Mean nearest-neighbour distance and bulk modulus in a set of crystals that contain zinc

The table gives calculated mean nearest-neighbour distance and bulk modulus for 9 crystals that contain zinc. The calculations were done in UPET at the PET-OMAD-S level.

\begin{tabular}{lrrr}
\hline
crystal & structure & mean nearest-neighbour distance (Å) & bulk modulus (GPa) \\
\hline
Zn2Cd3Hg5Te10 & P1 & 2.74 & 41.72 \\
Zn2PbN2 & P-3m1 & 2.20 & 115.19 \\
ZnNiCu2 & P4/mmm & 2.50 & 158.43 \\
MgZnTe2 & R3m & 2.67 & 40.47 \\
Zn2Pb6Se5S3 & Pm & 2.67 & 43.90 \\
Zn2Hg2Te3Se & R3m & 2.64 & 46.02 \\
ZnCd3Te2Se2 & Cmm2 & 2.59 & 47.30 \\
MgZnO2 & P4/mmm & 2.12 & 175.74 \\
ZnTe & zinc blende & 2.63 & 49.10 \\
\hline
\end{tabular}

When we compare the mean nearest-neighbour distance with the bulk modulus, we see that a larger mean nearest-neighbour distance usually comes with a lower bulk modulus. This does not hold for Zn2Cd3Hg5Te10 and MgZnTe2, though: the mean nearest-neighbour distance of Zn2Cd3Hg5Te10 is larger (2.74 Å compared with 2.67 Å), yet its bulk modulus is higher than that of MgZnTe2 (41.72 GPa compared with 40.47 GPa). Looking at the mean nearest-neighbour distance, the two ends are Zn2Cd3Hg5Te10 (2.74 Å) and MgZnO2 (2.12 Å).